### Computed density and mean nearest-neighbour distance of selected crystals that contain germanium

For 12 crystals that contain germanium, the table reports the density and mean nearest-neighbour distance, computed at the PET-MAD-S 1.6 level in UPET 0.3.1. Unlike the other columns, the mean atomic mass is obtained from the formula alone.

```
crystal            density (g/cm³)  mean atomic mass (u)  mean nearest-neighbour distance (Å)
Ge4SeS3 (Pm-3m)              4.701                 58.21                                2.740
HfAuGe (I4/mmm)             13.751                149.36                                2.692
NbW2MoSi6Ge2 (Pm)            8.601                 72.53                                2.615
LaCu2Ge2 (I4/mmm)            7.624                 82.25                                2.611
Ge2Sn (P3m1)                 5.387                 87.99                                2.572
SiGe11 (P3m1)                5.038                 68.92                                2.446
SiGe4 (Imma)                 4.740                 63.72                                2.430
SiGe2 (I-4m2)                4.385                 57.78                                2.413
Hf2GeN4 (Pm)                 7.731                 69.38                                1.941
BaGe3SnO9 (P-6c2)            4.795                 44.14                                1.835
WGeO5 (I4mm)                 4.998                 48.07                                1.803
HfGeO4 (P6_3mc)              3.476                 52.52                                1.763
```

In general, a higher mean atomic mass is accompanied by a larger mean nearest-neighbour distance, with some exceptions. One case that departs from this is Ge2Sn, whose mean atomic mass of 87.99 u exceeds the 58.21 u of Ge4SeS3, while its mean nearest-neighbour distance of 2.572 Å is smaller than the 2.740 Å of Ge4SeS3. Another exception is found for Hf2GeN4 and SiGe4. Of the two, Hf2GeN4 has the higher mean atomic mass, at 69.38 u against 63.72 u, while its mean nearest-neighbour distance (1.941 Å) is smaller than that of SiGe4 (2.430 Å).